# Computed band gaps of crystals of three elements

We calculated band gaps for 8 crystals of three elements. The method was SCAN. The program was GPAW. The results are listed below. Before these calculations, all structures had been relaxed with rVV10. Unlike the other columns, the mean atomic mass needs no calculation. It is fixed by the formula.

```
crystal,mean atomic mass (u),band gap (eV)
WMoS4 (P-6m2),68,0.92
MgSnO2 (P4mm),44,1.90
CuSnO2 (P4mm),54,0.00
NbFeS4 (P-6m2),46,0.00
CdSnO2 (P4mm),66,0.92
WMoSe4 (P-6m2),99,1.03
NbRuS4 (P-6m2),54,0.00
WMoTe4 (P-6m2),132,0.82
```

In this table, mean atomic mass and band gap show no clear relation. The series WMoS4 0.92 eV, WMoSe4 1.03 eV, WMoTe4 0.82 eV replaces one element by the next one down its group. The band gap does not follow a single direction.